We calculated lattice parameter c and volume per atom for 8 crystals with the wurtzite structure. The method was MACE-MPA-0, and the program was MACE.

| crystal | c (Å) | volume per atom (Å³) |
|---|---|---|
| GaAs | 6.661 | 23.70 |
| GaSb | 7.135 | 29.72 |
| CuBr | 6.702 | 23.80 |
| AcN | 6.369 | 25.06 |
| GaP | 6.392 | 20.99 |
| GaN | 5.250 | 11.68 |
| InS | 8.150 | 28.02 |
| CuCl | 6.380 | 20.06 |

For the volume per atom, GaN marks the low end of the table and GaSb the high end. As a tendency, a larger lattice parameter c goes with a larger volume per atom. The tendency does not hold for GaAs and AcN. GaAs has a larger lattice parameter c (6.661 Å vs. 6.369 Å). Its volume per atom is nonetheless smaller (23.70 Å³ vs. 25.06 Å³). Each step down the group in GaN 11.68 Å³, GaP 20.99 Å³, GaAs 23.70 Å³, GaSb 29.72 Å³ brings a rise in the volume per atom.